Calculated substitution energy, maximum gap near the Fermi level, change in volume per atom and distance to the site's neighbours of point defects in crystals that contain cadmium

We computed the substitution energy, maximum gap near the Fermi level, change in volume per atom and distance to the site's neighbours of 8 point defects in crystals that contain cadmium with PBEsol in VASP 6.6.1. The values are listed below.

| crystal | crystal structure | defect | substitution energy (eV) | max. gap near the Fermi level (eV) | change in volume (%) | mean distance to neighbours (Å) |
|---|---|---|---|---|---|---|
| MgTi2CdO6 | R3 | Zr-doped, cell of 40 atoms | -0.568 | 3.18 | 1.8 | 2.090 |
| ZnCdSiGeO6 | R3 | Ga-doped, cell of 40 atoms | 0.436 | 2.19 | -0.3 | 2.226 |
| Al2CdS4 | spinel | Cl-doped, cell of 28 atoms | 1.042 | 1.97 | 1.0 | 2.709 |
| Ga3InCd2O8 | R-3m | Cl-doped, cell of 28 atoms | 2.320 | 1.19 | 4.9 | 2.533 |
| AlCdAsSe | R3m | Ga-doped, cell of 28 atoms | 0.374 | 0.92 | 0.0 | 2.475 |
| MgZnCdO3 | P3m1 | F-doped, cell of 24 atoms | -0.031 | 0.67 | 2.1 | 2.335 |
| ZnCd3Se4 | P-43m | Hg-doped, cell of 32 atoms | 0.904 | 0.46 | 1.6 | 2.658 |
| Zn2CdSe3 | P3m1 | Ga-doped, cell of 24 atoms | 1.034 | 0.40 | 1.9 | 2.541 |

The largest distance to the site's neighbours in the table belongs to Cl-doped Al2CdS4, with 2.709 Å, and the smallest distance to the site's neighbours to Zr-doped MgTi2CdO6, with 2.090 Å. Looking down the table, one sees that the distance to the site's neighbours mostly follows the substitution energy: crystals with a higher substitution energy usually have a larger distance to the site's neighbours. A comparison of Cl-doped Ga3InCd2O8 with Hg-doped ZnCd3Se4 runs against this tendency: Cl-doped Ga3InCd2O8 has a higher substitution energy (2.320 eV against 0.904 eV), and yet its distance to the site's neighbours, 2.533 Å, is smaller than the 2.658 Å of Hg-doped ZnCd3Se4. If the table is split into the 4 crystals that contain oxygen and the others, the mean distance to the site's neighbours is 2.296 Å for the first group and 2.596 Å for the second.

Defect energies are for neutral defects, with atoms exchanged with the pure elements.